## Densities of states near the Fermi level of crystals that contain indium, as calculated

For 11 crystals that contain indium we calculated the densities of states near the Fermi level with LAK in VASP, and the table collects the results. These calculations use structures that were relaxed with a different method, PBEsol. Unlike the other columns, the mean atomic mass is fixed by the formula alone.

```
crystal     structure  DOS within 0.2 eV of the Fermi level (states/eV per atom)  mean atomic mass (u)
Ga2In3AsN4       Imm2                                                      0.080                 61.49
InBAs2           P3m1                                                      0.093                 68.87
InCu2        P6_3/mmc                                                      0.169                 80.64
InAg2        P6_3/mmc                                                      0.206                110.19
ScTaInC        P6_3mc                                                      0.230                 88.18
BaAl2In2         Imm2                                                      0.234                 84.19
Sr2Zn4InTl       R-3m                                                      0.293                 94.50
LiIn2Ir       Heusler                                                      0.339                107.20
LaInRh2Pb        I4mm                                                      0.511                133.35
La3InC          Pm-3m                                                      0.513                108.71
Nb6InCd          Pm-3                                                      1.256                 98.08
```

If you scan the density of states near the Fermi level column, the top value belongs to Nb6InCd with 1.256 states/eV per atom and the bottom value to Ga2In3AsN4 with 0.080 states/eV per atom. As a rough pattern, crystals with a higher density of states near the Fermi level also tend to have a higher mean atomic mass, though not every pair follows it.

Not every pair fits. For Sr2Zn4InTl the density of states near the Fermi level is 0.293 states/eV per atom and for InAg2 it is 0.206 states/eV per atom, so Sr2Zn4InTl is ahead there. Its mean atomic mass, however, is lower: 94.50 u for Sr2Zn4InTl, 110.19 u for InAg2. Nb6InCd and LaInRh2Pb break the pattern too. Nb6InCd has the higher density of states near the Fermi level of the two (1.256 states/eV per atom against 0.511 states/eV per atom), but its mean atomic mass of 98.08 u is lower than the 133.35 u of LaInRh2Pb.